Work function, mean nearest-neighbour distance and maximum atomic spin moment across a set of films with (10-10) faces

Here we look at 10 films with (10-10) faces. For each one, the table gives the work function, mean nearest-neighbour distance and maximum atomic spin moment, calculated with PBE using VASP.

| crystal | crystal structure | film | work function (eV) | mean nearest-neighbour distance (Å) | max. spin moment of an atom (μB) |
|---|---|---|---|---|---|
| MnBi(10-10) | – | 11 Å, Bi at the surface | 4.264 | 2.8189 | 3.6 |
| CrGeTe2(10-10) | P-3m1 | 14.4 Å | 4.310 | 2.8299 | 3.6 |
| FePd(10-10) | R-3m | 5.5 Å | 4.452 | 2.5332 | 3.0 |
| FeNi(10-10) | R-3m | 5.1 Å | 4.531 | 2.4491 | 2.9 |
| CrSe(10-10) | NiAs type | 6.5 Å | 4.553 | 2.6182 | 3.7 |
| MnSb(10-10) | NiAs type | 10.6 Å | 4.559 | 2.7179 | 3.4 |
| Co(10-10) | – | 11 Å, Co at the surface | 4.711 | 2.4452 | 1.8 |
| CoRu(10-10) | P-3m1 | 9.2 Å | 4.731 | 2.4813 | 1.8 |
| VP(10-10) | NiAs type | 8.1 Å | 4.762 | 2.3470 | 0.7 |
| CoRh(10-10) | NiAs type | 6.9 Å | 4.864 | 2.5209 | 1.9 |

The crystal with the largest work function is CoRh(10-10) (4.864 eV), and the one with the smallest work function is MnBi(10-10) (4.264 eV). Comparing any two crystals in the table, the one with the larger maximum atomic spin moment will usually have the smaller work function. This is a general pattern rather than a rule without exceptions. We can see an exception when we compare CrSe(10-10) with FePd(10-10). CrSe(10-10) has the larger maximum atomic spin moment (3.7 μB against 3.0 μB), and yet its work function of 4.553 eV is larger than the 4.452 eV of FePd(10-10). We find another exception in MnSb(10-10) and FeNi(10-10). Although the maximum atomic spin moment is larger for MnSb(10-10) (3.4 μB) than for FeNi(10-10) (2.9 μB), the work function of MnSb(10-10), 4.559 eV, is larger than that of FeNi(10-10), which is 4.531 eV. If we pick out the 3 crystals that contain cobalt, their mean work function comes to 4.769 eV. The others have a mean work function of 4.490 eV.